## Computed band gap and effective electron mass across crystals that contain oxygen

Here are 10 crystals that contain oxygen, with their band gap and effective electron mass as calculated with PBEsol using CP2K. Structural relaxation was done beforehand, with r2SCAN.

```
crystal     structure  band gap (eV)  electron mass (mₑ)
Li2ZrTeO6          R3           3.05                0.78
LaScO3           C2/m           2.90                1.00
PbZrO3           Amm2           2.54                0.33
HfGe2SnO8         I-4           2.36                0.28
SrCaTi2O6       I-42m           2.15                0.78
LaMgScO4       P4/nmm           2.04                0.64
Hf2SiGeO8        Cmmm           1.49                0.40
K2SnPbO4        P-6m2           1.00                0.57
BaSr2Sn3O9     P4/mmm           0.87                0.16
BaSn2PbO6        Pmm2           0.80                0.22
```

Looking at effective electron mass alone, LaScO3 leads with 1.00 mₑ, and BaSr2Sn3O9 trails with 0.16 mₑ. As a rule, effective electron mass and band gap rise together in this table. Not every pair fits. With an effective electron mass of 0.64 mₑ, LaMgScO4 is ahead of PbZrO3 at 0.33 mₑ, but its band gap of 2.04 eV is smaller than the 2.54 eV of PbZrO3. On average, the effective electron mass comes to 0.31 mₑ for the 4 crystals that contain tin, and to 0.66 mₑ for the rest.